**Computed formation energy and band gap for a set of crystals of space group R3m that contain sulfur**

The table lists the formation energy and band gap of 10 crystals of space group R3m that contain sulfur, calculated with PBEsol in CP2K 2026.2. No calculation is needed for the mean atomic mass, which is determined by the formula.

```json
[
  {"crystal": "LiSbS2", "formation energy (eV/atom)": -0.55, "band gap (eV)": 0.80, "mean atomic mass (u)": 48.2},
  {"crystal": "ZnS", "formation energy (eV/atom)": -0.81, "band gap (eV)": 2.03, "mean atomic mass (u)": 48.7},
  {"crystal": "CdZnS2", "formation energy (eV/atom)": -0.72, "band gap (eV)": 1.15, "mean atomic mass (u)": 60.5},
  {"crystal": "Zn4CdTeS4", "formation energy (eV/atom)": -0.67, "band gap (eV)": 0.00, "mean atomic mass (u)": 63.0},
  {"crystal": "Zn3Cd2Se2S3", "formation energy (eV/atom)": -0.65, "band gap (eV)": 1.05, "mean atomic mass (u)": 67.5},
  {"crystal": "Ge4SnTe2S3", "formation energy (eV/atom)": -0.27, "band gap (eV)": 0.30, "mean atomic mass (u)": 76.1},
  {"crystal": "Cd5Se2S3", "formation energy (eV/atom)": -0.63, "band gap (eV)": 0.50, "mean atomic mass (u)": 81.6},
  {"crystal": "InTlSeS", "formation energy (eV/atom)": -0.51, "band gap (eV)": 0.00, "mean atomic mass (u)": 107.6},
  {"crystal": "Cd2Pb3Te2S3", "formation energy (eV/atom)": -0.44, "band gap (eV)": 0.41, "mean atomic mass (u)": 119.8},
  {"crystal": "Hg2Pb3SeS4", "formation energy (eV/atom)": -0.38, "band gap (eV)": 0.00, "mean atomic mass (u)": 123.0}
]
```

Splitting the table, the 4 crystals that contain zinc give a mean band gap of 1.06 eV, while the others give 0.34 eV. Where the band gap is larger, the mean atomic mass is usually lower, although the relation is not strict.

The tendency does not hold for Cd5Se2S3 and Zn4CdTeS4. Although Cd5Se2S3 has a larger band gap (0.50 eV, against 0.00 eV for Zn4CdTeS4), its mean atomic mass of 81.6 u is higher than the 63.0 u of Zn4CdTeS4. Comparing CdZnS2 with LiSbS2 gives a further exception. Although the band gap is larger for CdZnS2 (1.15 eV) than for LiSbS2 (0.80 eV), the mean atomic mass of CdZnS2 (60.5 u) is higher than that of LiSbS2 (48.2 u).